Crystals of four elements: mean nearest-neighbour distance, density and formation energy

Listed below are the mean nearest-neighbour distance, density and formation energy of 11 crystals of four elements, as calculated with PBEsol in VASP. The column for mean atomic mass comes straight from the formula of each crystal, not from the calculations.

| crystal | structure | mean nearest-neighbour distance (Å) | density (g/cm³) | formation energy (eV/atom) | mean atomic mass (u) |
|---|---|---|---|---|---|
| Sr2FeSO6 | Fm-3m | 1.95 | 5.5 | -1.890 | 35.91 |
| Mg3Zn3SeO5 | R32 | 2.00 | 4.5 | -1.730 | 35.67 |
| KLuMgH6 | P3m1 | 2.01 | 4.5 | -0.255 | 27.16 |
| Ta3V3C2N | P3 | 2.05 | 11.3 | -0.720 | 81.52 |
| Ga4As2PN | R3m | 2.24 | 5.1 | -0.188 | 59.21 |
| YSc2GaN4 | R-3m | 2.24 | 5.5 | -1.492 | 38.07 |
| AlGaB2As4 | Pmm2 | 2.27 | 4.7 | 0.446 | 52.25 |
| MgZn3Se2S2 | Fmm2 | 2.38 | 4.2 | -0.866 | 55.31 |
| Na2Cu2TeSe | P4mm | 2.72 | 5.2 | -0.511 | 63.27 |
| La2CdAu4Ge | R-3m | 2.93 | 11.7 | -0.602 | 156.34 |
| Sn4Te2SeS | C2/m | 2.97 | 6.3 | -0.359 | 105.13 |

A higher mean atomic mass usually goes with a larger mean nearest-neighbour distance in this table, with some exceptions. Not every pair follows this. Ta3V3C2N has a higher mean atomic mass than AlGaB2As4, 81.52 u against 52.25 u, yet its mean nearest-neighbour distance is smaller: 2.05 Å against 2.27 Å. In the comparison of Sr2FeSO6 with KLuMgH6, the tendency breaks down as well. The mean atomic mass is higher for Sr2FeSO6 (35.91 u) than for KLuMgH6 (27.16 u), but the mean nearest-neighbour distance of Sr2FeSO6, 1.95 Å, is smaller than the 2.01 Å found for KLuMgH6. At the top end of the mean nearest-neighbour distance range stands Sn4Te2SeS with 2.97 Å. The bottom end is Sr2FeSO6 with 1.95 Å. Whether every crystal listed here can actually be made is not something these calculations show, and some are known only on paper.